Listed below are 9 crystals of space group P-3m1 that contain tellurium with their lattice parameter a, density of states near the Fermi level and formation energy. All values were computed with LDA using SIESTA 5.4.2. Not all of these crystals need be attainable in practice. Calculations of this type cannot decide that, and some exist only on paper.

\begin{tabular}{lrrr}
\hline
crystal & a (Å) & DOS within 0.2 eV of the Fermi level (states/eV per atom) & formation energy (eV/atom) \\
\hline
Ge2Sb2Te5 & 4.2317 & 0.1 & -0.114 \\
Ga2Pb2Te5 & 4.2328 & 0.4 & -0.215 \\
PdMoTe4 & 3.7893 & 0.6 & -0.085 \\
TaSn2Te6 & 3.8977 & 0.6 & -0.115 \\
GaCuTeSe & 3.8427 & 0.6 & 0.024 \\
Pt2Bi2Te5 & 4.0421 & 0.5 & -0.158 \\
GaTlTeSe & 4.0532 & 0.1 & -0.209 \\
Zn2Ga2Te5 & 4.0055 & 0.4 & -0.173 \\
GaAuTeSe & 3.7048 & 0.6 & -0.044 \\
\hline
\end{tabular}

The lattice parameter a ranges from 3.7048 Å for GaAuTeSe to 4.2328 Å for Ga2Pb2Te5. Where the lattice parameter a is larger, the density of states near the Fermi level is mostly lower. The trend does not hold for Ga2Pb2Te5 against GaTlTeSe. Although Ga2Pb2Te5 has a larger lattice parameter a, 4.2328 Å compared with 4.0532 Å, its density of states near the Fermi level of 0.4 states/eV per atom is higher than the 0.1 states/eV per atom of GaTlTeSe. Ge2Sb2Te5 and Ga2Pb2Te5 are close in lattice parameter a, at 4.2317 Å and 4.2328 Å, yet well apart in density of states near the Fermi level, at 0.1 states/eV per atom and 0.4 states/eV per atom.